Properties of crystals of space group I4/mmm: minimum direct gap and formation energy

This table gives calculated minimum direct gap and formation energy for 8 crystals of space group I4/mmm. The calculations used LDA and were run in Quantum ESPRESSO. As a quantity determined by the formula, the mean atomic mass is not among the calculated results.

```
crystal        mean atomic mass (u)  minimum direct gap (eV)  formation energy (eV/atom)
Li2GeN2                        22.9                    2.150                       −0.30
Ag4WO4                         75.5                    0.974                       −0.81
La2Ag2Ge3O10                   51.3                    0.960                       −2.17
La2Ti3Ag2O10                   46.9                    1.886                       −2.99
La2Zr3Ag2O10                   54.5                    1.861                       −3.01
La2Hf3Ag2O10                   69.9                    1.784                       −3.10
Ca2LiLaTi4O12                  30.5                    1.939                       −3.43
Ba2LiLaTi4O12                  40.2                    1.894                       −3.44
```

Across the table, the minimum direct gap is usually smaller where the mean atomic mass is higher. Compared with La2Ag2Ge3O10, La2Hf3Ag2O10 has a higher mean atomic mass (69.9 u versus 51.3 u) but a larger minimum direct gap (1.784 eV versus 0.960 eV), contrary to the general pattern. For the series La2Ti3Ag2O10 1.886 eV, La2Zr3Ag2O10 1.861 eV, La2Hf3Ag2O10 1.784 eV, whose members differ only in one element taken from successive periods of the same group, the minimum direct gap decreases at every step.